Computed band gap, electron affinity and ionisation energy for a set of films that contain germanium

All entries in the table below, the band gap, electron affinity and ionisation energy of 7 films that contain germanium, are results of calculations with BLYP performed in VASP. All structures were first relaxed with PBE and then used as they were.

| crystal | crystal structure | film | band gap (eV) | electron affinity (eV) | ionisation energy (eV) |
|---|---|---|---|---|---|
| GeSnTeS(010) | Cm | 8.4 Å | 0.89 | 3.6 | 4.5 |
| In2Ge2O7(110) | C2/m | 15.9 Å | 1.46 | 5.8 | 7.3 |
| HfGeO4(100) | Cmmm | 6.6 Å | 1.60 | 6.3 | 7.9 |
| SiGe(010) | Cm | 7.9 Å, H-capped | 1.33 | 3.1 | 4.5 |
| Si2Ge(001) | C2/c | 12.9 Å, H-capped | 0.85 | 3.5 | 4.3 |
| Ge3N4(0001) | P6_3/m | 6.2 Å | 1.00 | 5.1 | 6.1 |
| SiGe5(11-20) | P3m1 | 8.1 Å, H-capped | 1.02 | 3.3 | 4.4 |

Crystals with a larger band gap mostly show a higher ionisation energy too, even if a few do not follow this pattern. A counterexample is provided by SiGe(010) and Ge3N4(0001). With a band gap of 1.33 eV, SiGe(010) lies above Ge3N4(0001) at 1.00 eV, but its ionisation energy, at 4.5 eV, is lower than the 6.1 eV found for Ge3N4(0001).